Manganese-doped crystals compared by substitution energy, distance to the site's neighbours and change in volume per atom

Here we compare substitution energy, distance to the site's neighbours and change in volume per atom for 14 manganese-doped crystals. The values come from calculations with PBEsol, run in the unnamed plane-wave code.

| crystal | crystal structure | defect | substitution energy (eV) | mean distance to neighbours (Å) | change in volume (%) |
|---|---|---|---|---|---|
| V3Co | Pm-3n | Mn-doped, cell of 32 atoms | 0.149 | 2.6450 | -0.62 |
| CaF2 | fluorite | Mn-doped, cell of 24 atoms | 5.411 | 2.2784 | -1.87 |
| Cu2O | Pn-3m | Mn-doped, cell of 24 atoms | 0.148 | 1.8727 | 0.86 |
| Co | hcp | Mn-doped, cell of 36 atoms | 0.605 | 2.4693 | 0.30 |
| ZrO2 | P2_1/c | Mn-doped, cell of 24 atoms | 6.427 | 2.0889 | -2.04 |
| LaYCuAuO4 | P-6m2 | Mn-doped, cell of 48 atoms | 0.213 | 1.8205 | 0.26 |
| CoB | Pnma | Mn-doped, cell of 32 atoms | 0.398 | 2.1057 | 0.52 |
| Ti8C5 | R-3m | Mn-doped, cell of 26 atoms | 1.160 | 1.9673 | -1.55 |
| VAlFe2 | Heusler | Mn-doped, cell of 32 atoms | 0.400 | 2.4407 | 0.27 |
| TiAu2 | I4/mmm | Mn-doped, cell of 27 atoms | 1.298 | 2.8060 | -0.10 |
| Ti3Al8W | Amm2 | Mn-doped, cell of 36 atoms | 1.280 | 2.7662 | -0.79 |
| Al5Mo | P6_322 | Mn-doped, cell of 36 atoms | 0.807 | 2.7385 | -1.10 |
| TiAlCu2 | Heusler | Mn-doped, cell of 32 atoms | 1.210 | 2.5553 | -0.48 |
| Cu2ZnSnSe4 | I-42m | Mn-doped, cell of 32 atoms | 0.346 | 2.4688 | 1.58 |

In most cases, the substitution energy is lower when the change in volume per atom is larger. This is a tendency, not a law. Take Mn-doped Co and Mn-doped V3Co. Mn-doped Co has the larger change in volume per atom, 0.30 % against -0.62 %. But its substitution energy is higher, 0.605 eV against 0.149 eV. Change in volume per atom spans from -2.04 % for Mn-doped ZrO2 to 1.58 % for Mn-doped Cu2ZnSnSe4. So Mn-doped Cu2ZnSnSe4 has the largest change in volume per atom and Mn-doped ZrO2 the smallest change in volume per atom. Of the crystals listed, 4 contain copper. On average their change in volume per atom is 0.56 %, against -0.70 % for the rest.

Each defect is neutral. The energies count atoms as exchanged with the pure elements.